**Computed density of states near the Fermi level and work function of selected films that contain nickel**

This table gives the density of states near the Fermi level and work function of 9 films that contain nickel, as obtained from r2SCAN calculations carried out in the unnamed code. All structures were taken from an earlier relaxation with PBEsol.

```
crystal            crystal structure                     film  DOS within 0.2 eV of the Fermi level (states/eV per atom)  work function (eV)
VNiPt(110)                      Pmmm                    6.4 Å                                                      0.716                 5.1
CoNiSi2(001)                    P2_1                   13.3 Å                                                      0.457                 4.8
NiPdSi(010)                     Amm2                    5.6 Å                                                      0.380                 4.8
NiPdGe2(100)                       –   9 Å, Ni at the surface                                                      0.461                 4.7
Al4Ni3(001)                     C2/m                    6.2 Å                                                      0.613                 4.7
Al6CoNiCu2(11-20)               P3m1                    4.0 Å                                                      0.637                 4.6
Ni2Pt(001)                         –  12 Å, Ni at the surface                                                      1.172                 4.4
Fe2CoNi3B3(010)                    –   8 Å, Co at the surface                                                      0.481                 4.1
FeNiB(010)                         –   8 Å, Fe at the surface                                                      0.487                 3.8
```

The work function is largest for VNiPt(110) (5.1 eV) and smallest for FeNiB(010) (3.8 eV). Knowing the work function of a crystal in this set tells one little about its density of states near the Fermi level.